## Data brief: maximum gap near the Fermi level and distance to the site's neighbours of point defects in crystals that contain tin

This brief records the maximum gap near the Fermi level and distance to the site's neighbours calculated for 10 point defects in crystals that contain tin. All values came from PBE calculations run in the unnamed plane-wave code.

\begin{tabular}{lrrrr}
\hline
crystal & crystal structure & defect & max. gap near the Fermi level (eV) & mean distance to neighbours (Å) \\
\hline
Ba2TiSnO6 & Pmm2 & F-doped, cell of 40 atoms & 1.612 & 2.25 \\
ZrPtSn & half-Heusler & Ga-doped, cell of 48 atoms & 0.983 & 2.73 \\
ZrSn3S8 & R-3m & Cl-doped, cell of 48 atoms & 0.624 & 2.80 \\
Mg2SnO4 & Imma & In-doped, cell of 28 atoms & 2.568 & 2.18 \\
SnPbTeS & R3m & As-doped, cell of 28 atoms & 0.250 & 3.01 \\
TiMn2SnO6 & R3 & Bi-doped, cell of 40 atoms & 0.783 & 2.34 \\
SnC & P6\_3mc & 4.17\% Ga & 0.669 & 2.10 \\
TiSn3O8 & C222 & 16.7\% Sb & 1.827 & 2.09 \\
TiSn3SeS7 & – & 11.1\% Sb, sheet & 0.378 & 2.59 \\
HfZn2SnO6 & R3 & B-doped, cell of 40 atoms & 2.341 & 1.42 \\
\hline
\end{tabular}

Crystals with a larger distance to the site's neighbours mostly had a smaller maximum gap near the Fermi level. F-doped Ba2TiSnO6 and SnC with 4.17% Ga went against this tendency. F-doped Ba2TiSnO6 had the larger distance to the site's neighbours (2.25 Å against 2.10 Å), yet its maximum gap near the Fermi level (1.612 eV) was larger than that of SnC with 4.17% Ga (0.669 eV). The distance to the site's neighbours was largest for As-doped SnPbTeS, with 3.01 Å, and smallest for B-doped HfZn2SnO6, with 1.42 Å.